Mean nearest-neighbour distance and density for a set of crystals that contain copper

Below are the mean nearest-neighbour distance and density of 10 crystals that contain copper. The values come from MACE-MPA-0 calculations done in MACE 0.3.16, not from measurement. Unlike the other columns, the mean atomic mass is simply worked out from the formula.

```
crystal        structure  mean nearest-neighbour distance (Å)  density (g/cm³)  mean atomic mass (u)
Cu2AgRu           P4/mmm                                 2.65             9.98                    84
CuMo             WC type                                 2.67             9.42                    80
AlCo4CuSe8         F-43m                                 2.40             6.14                    68
CdCu2O3             P3m1                                 2.02             6.02                    48
Cs3Zr3Cu2AuN6       C222                                 2.32             5.67                    72
Ti2GaCuSe6        P4/mmm                                 2.65             4.91                    70
Cs6CuAgO2          P-6m2                                 3.08             4.13                   100
TiCuS2              R-3m                                 2.24             4.03                    44
RbCuAgBr4          I-4m2                                 2.65             3.82                    82
Ca2CuCl2O2        I4/mmm                                 2.35             3.45                    35
```

At the top of the range in mean nearest-neighbour distance sits Cs6CuAgO2 with 3.08 Å, and at the bottom CdCu2O3 with 2.02 Å. As a rule, the mean nearest-neighbour distance tends to be larger where the mean atomic mass is higher. Compare Cu2AgRu and CuMo: Cu2AgRu has a higher mean atomic mass, 84 u against 80 u, and still its mean nearest-neighbour distance of 2.65 Å is smaller than the 2.67 Å of CuMo. A further exception is CdCu2O3 compared with Ca2CuCl2O2. The mean atomic mass of CdCu2O3 is higher (48 u versus 35 u), while its mean nearest-neighbour distance is smaller (2.02 Å versus 2.35 Å).